Below you will find 12 point defects in crystals that contain aluminium, each with its density of states near the Fermi level, change in volume per atom and distance to the site's neighbours as calculated in GPAW with PBE.

```
crystal      crystal structure                                             defect  DOS within 0.4 eV of the Fermi level (states/eV per atom)  change in volume (%)  mean distance to neighbours (Å)
Al3PN2                    P3m1                                           8.33% Cd                                                      0.138                 0.743                             2.17
Ti3Nb3Al2C4              P-3m1                                           16.7% Sc                                                      0.322                 1.320                             2.21
Al6NiPt3                  P3m1                                           16.7% Hg                                                      0.298                 5.154                             2.67
Al6SiGe                  P-6m2                                           16.7% Zn                                                      0.400                −0.435                             2.84
ZrAlNi                   P-62m                                           16.7% Ga                                                      0.580                −0.244                             2.85
Al7Cd                     P2/m                                           3.57% Zn                                                      0.412                −0.225                             2.88
ScAl3                   P4/mmm  8.33% Ge, −1.5% biaxial strain in the (001) plane                                                      0.349                 0.822                             2.90
Nb2AlC                P6_3/mmc                                             25% Ga                                                      0.391                 0.032                             2.98
Al4CuPt                   I422                                           6.25% In                                                      0.375                 1.765                             3.07
CaAl2              cubic Laves                                           12.5% La                                                      0.514                 0.624                             3.37
Al5Cu2Ag5                 P3m1                                             20% Pb                                                      0.370                 9.696                             3.40
SrAl4                   I4/mmm                         Zr-doped, cell of 25 atoms                                                      0.438                −4.059                             3.42
```

There is a tendency for a higher density of states near the Fermi level to go with a smaller change in volume per atom. It is a tendency, not a strict rule. Compare Al5Cu2Ag5 with 20% Pb with Al3PN2 with 8.33% Cd: the density of states near the Fermi level is 0.370 states/eV per atom for Al5Cu2Ag5 with 20% Pb and 0.138 states/eV per atom for Al3PN2 with 8.33% Cd, so Al5Cu2Ag5 with 20% Pb has the higher density of states near the Fermi level. Even so, its change in volume per atom of 9.696 % is larger than the 0.743 % of Al3PN2 with 8.33% Cd.